The values in this table are calculated band gaps for 9 crystals that contain silicon, obtained with HSE06@PBE as implemented in GPAW. All calculations use crystal structures relaxed previously with PBE. The mean atomic mass is taken from the formula rather than from the calculations.

| crystal | structure | mean atomic mass (u) | band gap (eV) |
|---|---|---|---|
| Si7Sn | P-43m | 39.41 | 0.730 |
| Si2Ge3Sn | Imm2 | 65.46 | 0.755 |
| HfCd2SiN4 | Pc | 60.93 | 2.337 |
| Si3GeC4 | P-43m | 25.62 | 2.454 |
| HfSi4GeN8 | R3m | 33.97 | 2.733 |
| TaSi2BiO8 | I-4m2 | 47.84 | 3.120 |
| ZrSi2SnO8 | Immm | 32.84 | 4.016 |
| Si2GeSnO8 | P3 | 31.29 | 4.578 |
| SiO2 | Ima2 | 20.03 | 7.351 |

At 7.351 eV, the band gap of SiO2 is the largest in the table. The smallest is that of Si7Sn, at 0.730 eV. Crystals with a higher mean atomic mass mostly have a smaller band gap. Compare HfCd2SiN4 and Si7Sn: the mean atomic mass is 60.93 u for HfCd2SiN4 and 39.41 u for Si7Sn, while the band gap is 2.337 eV and 0.730 eV. So the crystal with the higher mean atomic mass here has the larger band gap. TaSi2BiO8 and Si3GeC4 also break the tendency: TaSi2BiO8 has the higher mean atomic mass (47.84 u against 25.62 u), yet its band gap is larger (3.120 eV against 2.454 eV). The 4 crystals that contain oxygen have a mean band gap of 4.766 eV, the others one of 1.802 eV.